**Calculated effective hole mass and band gap of crystals that contain hafnium**

The table lists the calculated effective hole mass and band gap of 6 crystals that contain hafnium, obtained with LDA in GPAW. The crystal structures were relaxed beforehand with r2SCAN.

| crystal | hole mass (mₑ) | band gap (eV) |
|---|---|---|
| KLaHf2O6 (I-42m) | 1.25 | 3.91 |
| BaSrZrHfO6 (P2/m) | 1.22 | 3.25 |
| KScHf2O6 (I-42m) | 1.19 | 3.12 |
| Hf2TiSnPb4O12 (I4mm) | 0.58 | 2.31 |
| HfZnN2 (R-3m) | 0.59 | 1.50 |
| HfSi5C6 (P3m1) | 0.79 | 1.02 |

In most cases the effective hole mass is larger where the band gap is larger. Hf2TiSnPb4O12 departs from this: its band gap is larger than that of HfSi5C6 (2.31 eV against 1.02 eV), yet its effective hole mass is smaller (0.58 mₑ against 0.79 mₑ). KLaHf2O6 has the largest band gap in the table, at 3.91 eV, and HfSi5C6 the smallest, at 1.02 eV.